### Table of basal-plane Drude plasma energy, basal-plane product of resistivity and mean free path and density for crystals of space group R-3m

Below are calculated values of the basal-plane Drude plasma energy, basal-plane product of resistivity and mean free path and density for 9 crystals of space group R-3m. The method is r2SCAN, and the program is the unnamed code.

| crystal | basal-plane Drude plasma energy (eV) | basal-plane product of resistivity and mean free path (×10⁻¹⁶ Ω m²) | density (g/cm³) |
|---|---|---|---|
| VB2 | 1.9 | 45.6 | 4.85 |
| Ti3N2 | 2.4 | 25.5 | 5.11 |
| Sc2C | 2.1 | 20.8 | 3.18 |
| Lu | 3.4 | 14.2 | 10.04 |
| Ta2C | 4.3 | 11.9 | 14.88 |
| ZrTaC2 | 6.1 | 10.9 | 10.26 |
| ScTiN2 | 5.8 | 9.7 | 4.87 |
| ScVN2 | 4.5 | 9.6 | 5.27 |
| Au | 9.1 | 8.3 | 18.63 |

Most crystals with a higher basal-plane Drude plasma energy also have a higher density. The rule is not strict. The tendency fails for ScTiN2 and Lu. Of the two, ScTiN2 has the higher basal-plane Drude plasma energy, with 5.8 eV against 3.4 eV. But the density of ScTiN2 is lower: 4.87 g/cm³ against 10.04 g/cm³.

If only the 3 crystals that contain scandium are counted, the mean density is 4.44 g/cm³. The other crystals give a mean of 10.63 g/cm³. The density of Au is 18.63 g/cm³, the highest in the table. The density of Sc2C is 3.18 g/cm³, the lowest.